## Results for point defects in crystals that contain ruthenium: maximum atomic spin moment, distance to the site's neighbours, density of states near the Fermi level and change in volume per atom

The following table gives calculated values for 6 point defects in crystals that contain ruthenium: the maximum atomic spin moment, distance to the site's neighbours, density of states near the Fermi level and change in volume per atom, obtained with PBEsol in GPAW.

| crystal | crystal structure | defect | max. spin moment of an atom (μB) | mean distance to neighbours (Å) | DOS within 0.4 eV of the Fermi level (states/eV per atom) | change in volume (%) |
|---|---|---|---|---|---|---|
| ScZrNi3Ru3 | P-4m2 | 16.7% Fe | 1.85 | 2.672 | 1.073 | -1.0 |
| CeRuPO | P4/nmm | 25% N | 0.22 | 2.279 | 1.053 | 0.1 |
| Ru4Mo | P-6m2 | 12.5% Co | 1.21 | 2.620 | 0.983 | -1.8 |
| Ti4NiRu5 | P4/mmm | 20% Fe | 2.17 | 2.703 | 0.643 | -1.6 |
| Al4CoPtRu2 | P4/mmm | Fe-doped, cell of 32 atoms | 0.11 | 2.510 | 0.504 | -0.8 |
| Sr2HfRuO6 | I4/m | 16.7% N | 0.78 | 1.976 | 0.423 | 0.7 |

There is a general trend in the table. When the distance to the site's neighbours is larger, the change in volume per atom is in most cases smaller. Not every pair follows the tendency. ScZrNi3Ru3 with 16.7% Fe has the larger distance to the site's neighbours (2.672 Å, compared with 2.620 Å for Ru4Mo with 12.5% Co), yet its change in volume per atom is larger (-1.0 %, compared with -1.8 %). Of the crystals in the table, Sr2HfRuO6 with 16.7% N has the largest change in volume per atom (0.7 %) and Ru4Mo with 12.5% Co has the smallest change in volume per atom (-1.8 %).